## Calculated volume per atom and density of crystals of two elements

We calculated the volume per atom and density of 18 crystals of two elements. The method was MACE-MPA-0+D3(BJ). The calculations ran in MACE 0.3.16. The column with the mean atomic mass needs no calculation. The formula determines it.

```
crystal	structure	volume per atom (Å³)	mean atomic mass (u)	density (g/cm³)
BN	zinc blende	5.904	12	3.49
TiO2	Pbca	10.865	27	4.07
AgH	wurtzite	10.948	54	8.26
BP	zinc blende	11.267	21	3.08
HfO2	P4_2/mnm	12.574	70	9.27
SiO2	P4_12_12	14.013	20	2.37
H2S	P4_2nm	14.336	11	1.32
YF3	Immm	15.559	36	3.89
InN	wurtzite	15.811	64	6.76
GeF2	Pnma	17.432	37	3.51
GaS	P6_3mc	22.075	51	3.83
AlAs	zinc blende	22.763	51	3.72
GaAs	zinc blende	22.843	72	5.26
TiO2	P6_3/mmc	24.683	27	1.79
AuCl	P4_2/ncm	25.549	116	7.55
MgI2	CdI2 type	33.984	93	4.53
BaI2	P-62m	41.084	130	5.27
PbI2	R-3m	42.443	154	6.01
```

The largest volume per atom in the table belongs to PbI2, at 42.443 Å³. The smallest belongs to BN, at 5.904 Å³. The volume per atom and the mean atomic mass tend to rise together. There may be exceptions. The tendency does not hold for TiO2 (P6_3/mmc) and HfO2. The volume per atom of TiO2 (P6_3/mmc) is 24.683 Å³, that of HfO2 is 12.574 Å³. The mean atomic mass of TiO2 (P6_3/mmc) is 27 u, that of HfO2 is 70 u, so it is lower for TiO2 (P6_3/mmc). Averaged over the 3 crystals that contain iodine, the volume per atom is 39.170 Å³. Averaged over the others, it is 16.441 Å³.